**Calculated density, elastic constant C33 and Debye temperature, crystals of space group P3m1**

The table lists density, elastic constant C33 and Debye temperature for 19 crystals of space group P3m1. I calculated all values with PET-OMat-S in UPET.

| crystal | density (g/cm³) | C33 (GPa) | elastic Debye temperature (K) |
|---|---|---|---|
| MgHg5Te3Se3 | 6.9 | 60 | 142 |
| Co2IN | 7.1 | 70 | 254 |
| Zn2HgTe3 | 6.2 | 74 | 178 |
| Mg4CdS5 | 2.6 | 83 | 315 |
| CaMg2AsP | 2.8 | 88 | 423 |
| SiSn2 | 4.8 | 92 | 249 |
| Mg2ZnCdS4 | 3.2 | 97 | 299 |
| MgZn2CdS4 | 3.7 | 113 | 295 |
| CuAg2Sn | 8.9 | 122 | 133 |
| GaIn2P3 | 4.4 | 129 | 318 |
| AgPd2Sn2 | 9.2 | 143 | 207 |
| Al3CoCu | 4.8 | 260 | 547 |
| CuAg2Ir3 | 15.7 | 276 | 286 |
| ZrTiNbN3 | 7.0 | 390 | 633 |
| HfTaAlN3 | 11.4 | 424 | 501 |
| GaBPN | 4.3 | 426 | 733 |
| NbWC | 11.9 | 436 | 445 |
| TaCrMo4N6 | 9.7 | 700 | 682 |
| Ta2Mo4CN5 | 11.0 | 712 | 640 |

The elastic constant C33 and the Debye temperature tend to rise together in this table. Compare AgPd2Sn2 and Mg4CdS5. The elastic constant C33 of AgPd2Sn2 is higher (143 GPa against 83 GPa), but its Debye temperature, 207 K, is lower than that of Mg4CdS5, 315 K. The 3 crystals that contain tantalum have a mean elastic constant C33 of 612 GPa. The others average 179 GPa.